For this table we calculated the minimum direct gap and electron affinity of 16 sheets that contain iodine, using r2SCAN+rVV10 as implemented in VASP. We started from structures that had been relaxed with PBE+D3(BJ).

```
crystal,form,minimum direct gap (eV),electron affinity (eV)
SnPbI6,2 layers,1.00,5.4
InAgI4,2 layers,0.98,5.0
BiIO,3 layers,2.20,4.7
NbIBrO,2 layers,1.12,4.5
SbAsI6,single layer,2.31,3.9
SbI3,3 layers,2.27,3.9
BiSbI6,3 layers,2.43,3.9
AgI,3 layers,1.85,3.9
BiI3,2 layers,2.78,3.9
CdGeI4,3 layers,2.59,3.9
CdI2,2 layers,2.91,3.9
Sb2S2IBr,single layer,2.10,3.8
PbI2,single layer,3.31,3.6
AuI,3 layers,1.91,3.4
NaGeI3,2 layers,2.94,3.3
Li4I2O,single layer,5.34,1.1
```

Of all entries, Li4I2O has the smallest electron affinity and SnPbI6 the largest, at 1.1 eV and 5.4 eV respectively. On the whole, minimum direct gap and electron affinity move in opposite directions here: a larger minimum direct gap usually comes with a smaller electron affinity. The trend does not hold for BiI3 and AuI. BiI3 has a larger minimum direct gap than AuI (2.78 eV and 1.91 eV). Its electron affinity of 3.9 eV is still larger than the 3.4 eV of AuI.